We calculated the Poisson's ratio, Young's modulus and volume per atom of 9 crystals that contain iron. The method was PET-OMat-S, and the program was UPET.

```
crystal     structure  Poisson's ratio  Young's modulus (GPa)  volume per atom (Å³)
MnFe7CoNi5       P4mm            0.260                  203.6                 11.15
Mn3Fe13        P4/mmm            0.268                  209.6                 11.25
Fe7Ni            C2/m            0.276                  191.0                 11.49
Fe3Ni5Pt2        C2/m            0.313                  290.6                 11.67
Fe6CoGe        P4/mmm            0.299                  172.4                 11.68
Fe4Co2NiPt       Amm2            0.378                  132.6                 12.09
FeSi2        fluorite            0.324                  130.4                 13.13
FeNiAu2        P4/mmm            0.390                   98.5                 14.78
FeSn        CsCl type            0.369                  111.4                 15.43
```

Of all crystals listed, FeSn has the largest volume per atom (15.43 Å³). MnFe7CoNi5 has the smallest volume per atom (11.15 Å³). The volume per atom generally increases with the Poisson's ratio. This holds for most, though not necessarily all, of the crystals. Compare Fe3Ni5Pt2 with Fe6CoGe. The Poisson's ratio is 0.313 for Fe3Ni5Pt2 and 0.299 for Fe6CoGe. The volume per atom, however, is 11.67 Å³ for Fe3Ni5Pt2 and 11.68 Å³ for Fe6CoGe, so that of Fe3Ni5Pt2 is smaller.